Mean nearest-neighbour distance and surface energy of films with (010) faces: calculated values

For 13 films with (010) faces, the mean nearest-neighbour distance and surface energy were calculated with PET-OMAD-S, using UPET. The results are collected in the following table.

| crystal | crystal structure | film | mean nearest-neighbour distance (Å) | surface energy (J/m²) |
|---|---|---|---|---|
| SiGeO4(010) | Cmmm | 6.1 Å | 1.777 | 0.89 |
| Nb3V2N5(010) | Amm2 | 7.1 Å | 2.066 | 3.02 |
| ZrHfN2(010) | C2/m | 6.4 Å | 2.131 | 2.84 |
| CuSe2(010) | Pnnm | 12.2 Å | 2.408 | 0.23 |
| PdPtGe2(010) | Pmc2_1 | 18.5 Å | 2.470 | 1.73 |
| WSiGe(010) | Cmmm | 4.0 Å | 2.585 | 1.98 |
| W3Mo2(010) | Fmmm | 4.4 Å | 2.587 | 3.16 |
| W4Mo(010) | Fmmm | 4.5 Å | 2.594 | 3.25 |
| TiSi(010) | Cmmm | 16.8 Å | 2.626 | 1.27 |
| WMo(010) | Cmmm | 11.2 Å | 2.667 | 3.25 |
| TaMo(010) | Cmmm | 11.5 Å | 2.709 | 2.75 |
| AuPdSn8(010) | C222 | 11.8 Å | 2.766 | 0.39 |
| MgCd2Te3(010) | Imm2 | 20.6 Å | 2.780 | 0.26 |

The values of the surface energy were scattered without a clear pattern when set against the mean nearest-neighbour distance. With a mean nearest-neighbour distance of 2.594 Å for W4Mo(010) and 2.626 Å for TiSi(010), the two were almost equal in this respect, yet their surface energy differed clearly, at 3.25 J/m² against 1.27 J/m². The 4 crystals that contain molybdenum had a mean surface energy of 3.10 J/m², the others one of 1.40 J/m².